# Gap between filled and empty levels and change in volume per atom computed for point defects in crystals that contain chlorine

The table lists gap between filled and empty levels and change in volume per atom for 8 point defects in crystals that contain chlorine, calculated with PBEsol in the unnamed code.

```
crystal     crystal structure                                                            defect  gap between filled and empty levels (eV)  change in volume (%)
K2PtCl4                P4/mmm                                        Br-doped, cell of 28 atoms                                      1.82                  1.03
K2PdCl4                P4/mmm                                        Na-doped, cell of 28 atoms                                      1.48                 -2.19
AgCl                rock salt                                        Au-doped, cell of 32 atoms                                      0.35                  1.22
KCl                      Immm  S-doped, −1% biaxial strain in the (110) plane, cell of 32 atoms                                      0.26                  0.70
Rb2SnCl6                Fm-3m                                        Ga-doped, cell of 36 atoms                                      0.00                 -1.92
NaLiAg2Cl4               Pmm2                                        Cd-doped, cell of 32 atoms                                      0.00                  2.78
SrCl2                fluorite                                        Na-doped, cell of 48 atoms                                      0.00                 -0.27
Cs2AlAgCl6              Fm-3m                                        Sn-doped, cell of 40 atoms                                      0.00                  3.61
```

For the subset of 3 crystals that contain potassium, the average gap between filled and empty levels is 1.19 eV. The complementary subset averages 0.07 eV. The values of gap between filled and empty levels and change in volume per atom in the table are not related in a clear way.